Computed refractive index and maximum zone-centre phonon frequency without LO shift for crystals that contain oxygen

Take 9 crystals that contain oxygen. Their refractive index and maximum zone-centre phonon frequency without LO shift, as listed below, were obtained from PBE calculations in Quantum ESPRESSO 7.5. The mean atomic mass is given by the composition. The calculations do not produce it.

| crystal | structure | long-wavelength refractive index | max. phonon at Γ, no LO shift (cm⁻¹) | mean atomic mass (u) |
|---|---|---|---|---|
| AlHO2 | Pmn2_1 | 1.794 | 2508 | 15.0 |
| SiO2 | rutile | 1.865 | 905 | 20.0 |
| TiO2 | P3_121 | 1.907 | 955 | 26.6 |
| TiO2 | P4_2/mnm | 2.800 | 771 | 26.6 |
| Y2O3 | R-3c | 2.032 | 566 | 45.2 |
| TaAlO4 | Cmmm | 2.150 | 823 | 45.3 |
| GaInO3 | R3c | 2.241 | 610 | 46.5 |
| HfGeO3 | cubic perovskite | 2.851 | 615 | 59.8 |
| MgCdPb2O4 | Pm | 2.187 | 558 | 76.9 |

The mean atomic mass and the refractive index tend to move together. A higher mean atomic mass usually comes with a higher refractive index. There can be exceptions. TaAlO4 and TiO2 (P4_2/mnm) break the pattern. The mean atomic mass of TaAlO4 is higher: 45.3 u against 26.6 u. But its refractive index is lower: 2.150 against 2.800.